### Gap between filled and empty levels and maximum atomic spin moment calculated for point defects in crystals that contain hafnium

We calculated the gap between filled and empty levels and maximum atomic spin moment of 11 point defects in crystals that contain hafnium with HSE06 in VASP. The table gives the values. Structural relaxation had been carried out earlier with r2SCAN, and the relaxed structures were used as given.

| crystal | crystal structure | defect | gap between filled and empty levels (eV) | max. spin moment of an atom (μB) |
|---|---|---|---|---|
| HfO2 | Pca2_1 | Mg-doped, cell of 24 atoms | 1.4 | 0.66 |
| HfSn3S8 | R-3m | P-doped, cell of 48 atoms | 1.1 | 0.31 |
| HfSiO4 | I4_1/amd | 16.7% Al | 0.4 | 0.18 |
| HfWO5 | C2 | O vacancy (next to 2 W), cell of 27 atoms | 1.2 | 0.84 |
| HfTiO4 | P2_1 | Hf vacancy, cell of 23 atoms | 1.8 | 0.74 |
| HfSi2SnO8 | I-4m2 | 12.5% In | 0.1 | 0.14 |
| Mg4HfTiO8 | C2/m | Ti-on-Mg antisite (4-fold site), cell of 28 atoms | 1.3 | 0.86 |
| ZrHfSi2O8 | Cm | 25% V | 3.3 | 0.98 |
| Zr3HfO8 | P-4m2 | 16.7% Y | 0.0 | 0.13 |
| BaHfN2 | P4/nmm | Si-doped, cell of 32 atoms | 0.0 | 0.22 |
| ZrHfO4 | I-4m2 | Zr vacancy, cell of 29 atoms | 2.2 | 0.65 |

- Crystals with a larger maximum atomic spin moment mostly had a larger gap between filled and empty levels as well.
- The tendency did not hold for the O vacancy in HfWO5 and the Zr vacancy in ZrHfO4. Although the maximum atomic spin moment of the O vacancy in HfWO5 was larger (0.84 μB, compared with 0.65 μB), its gap between filled and empty levels came out smaller (1.2 eV, compared with 2.2 eV).
- Another exception was found for the Ti-on-Mg antisite in Mg4HfTiO8 and the Hf vacancy in HfTiO4. Although the maximum atomic spin moment of the Ti-on-Mg antisite in Mg4HfTiO8 was larger (0.86 μB, compared with 0.74 μB for the Hf vacancy in HfTiO4), its gap between filled and empty levels of 1.3 eV was smaller than the 1.8 eV of the Hf vacancy in HfTiO4.
- A mean gap between filled and empty levels of 1.8 eV was found for the 3 crystals that contain zirconium, and one of 0.9 eV for all others.